## Crystals of space group Pbca and their mean nearest-neighbour distances

Below are mean nearest-neighbour distances of 7 crystals of space group Pbca, calculated with rVV10 using the unnamed code. The mean atomic mass is not a calculated result. It follows from the formula.

```
crystal,mean nearest-neighbour distance (Å),mean atomic mass (u)
PdS2,2.2022,56.85
H4SeC7,1.2375,13.92
PdSe2,2.5255,88.12
AgF2,2.1275,48.62
PdTe2,2.7954,120.54
AuF2,2.1281,78.32
CuF2,1.9412,33.85
```

Of all entries, PdTe2 has the largest mean nearest-neighbour distance (2.7954 Å) and H4SeC7 the smallest (1.2375 Å). Crystals with a larger mean nearest-neighbour distance mostly have a higher mean atomic mass as well. PdS2 and AuF2 go against this: PdS2 has the larger mean nearest-neighbour distance of the two (2.2022 Å against 2.1281 Å), yet its mean atomic mass is lower, 56.85 u against 78.32 u.